In this experiment the maximum shift of a host atom and outward shift of the neighbours of 13 point defects in crystals that contain silicon were computed with PET-OMAD-S, and UPET 0.3.1 was used for all runs. The table collects the results.

| crystal | crystal structure | defect | max. shift of a host atom (Å) | mean outward shift of neighbours (Å) |
|---|---|---|---|---|
| Si6GeC5 | P31m | Si vacancy (site 3 of 3), cell of 35 atoms | 1.843 | 0.019 |
| Si4Ge3 | Cm | Si vacancy (site 2 of 8), cell of 27 atoms | 0.698 | -0.325 |
| Si5Sn3 | P3m1 | Sn vacancy (next to 4 Sn), cell of 31 atoms | 0.570 | -0.542 |
| Ti3IrSi4 | Pm | Ti vacancy (site 1 of 3), cell of 31 atoms | 0.260 | -0.150 |
| Ti3TaSi4 | Pmmm | Ti-on-Si antisite (site 2 of 2), cell of 32 atoms | 0.185 | -0.006 |
| BaSc4Si3 | P4/mmm | Si vacancy (5-fold site), cell of 31 atoms | 0.168 | 0.070 |
| TiTa2Si4Ge2 | C2 | Ti-on-Si antisite (next to 5 Si, 2 Ta and 3 Ti), cell of 27 atoms | 0.123 | 0.037 |
| TiSi2 | Cmcm | Si vacancy (8-fold site), cell of 29 atoms | 0.116 | -0.029 |
| CoNiSi4 | R-3m | Ni-on-Si antisite (10-fold site), cell of 24 atoms | 0.068 | -0.015 |
| NaAlSi | P4/nmm | Si vacancy, +0.75% biaxial strain in the (001) plane, cell of 23 atoms | 0.068 | -0.066 |
| Si3GeSn2 | P3m1 | Si-on-Ge antisite, cell of 24 atoms | 0.038 | -0.032 |
| TiMoSi2 | Pmn2_1 | Mo-on-Ti antisite, cell of 32 atoms | 0.037 | -0.004 |
| MoSiGe | I4mm | Mo-on-Ge antisite, cell of 27 atoms | 0.027 | -0.004 |

The outward shift of the neighbours spans from -0.542 Å for the Sn vacancy in Si5Sn3 to 0.070 Å for the Si vacancy in BaSc4Si3. For this set of crystals, knowing the maximum shift of a host atom says little about the outward shift of the neighbours.